Below are 7 crystals that contain zirconium. Their electronic permittivity and effective hole mass were calculated using PBEsol as implemented in VASP. The mean atomic mass is not a calculated result but follows from the formula.

\begin{tabular}{lrrr}
\hline
crystal & mean atomic mass (u) & electronic relative permittivity & hole mass (mₑ) \\
\hline
ZrRhAs (half-Heusler) & 90 & 16.799 & 0.366 \\
Zr2SN2 (P6\_3/mmc) & 49 & 9.750 & 0.448 \\
ZrHfGeSnO8 (Pm) & 49 & 4.767 & 1.729 \\
ZrSiO4 (P4/nbm) & 31 & 4.735 & 1.878 \\
SrZrO3 (Imma) & 45 & 4.666 & 1.191 \\
ZrSi3O8 (Cmmm) & 25 & 4.099 & 1.660 \\
Mg2ZrO4 (I-42d) & 29 & 3.311 & 1.631 \\
\hline
\end{tabular}

On the whole, the electronic permittivity is higher where the mean atomic mass is higher. The tendency does not hold for SrZrO3 against ZrSiO4: the mean atomic mass is higher for SrZrO3 (45 u against 31 u), whereas its electronic permittivity is lower (4.666 against 4.735).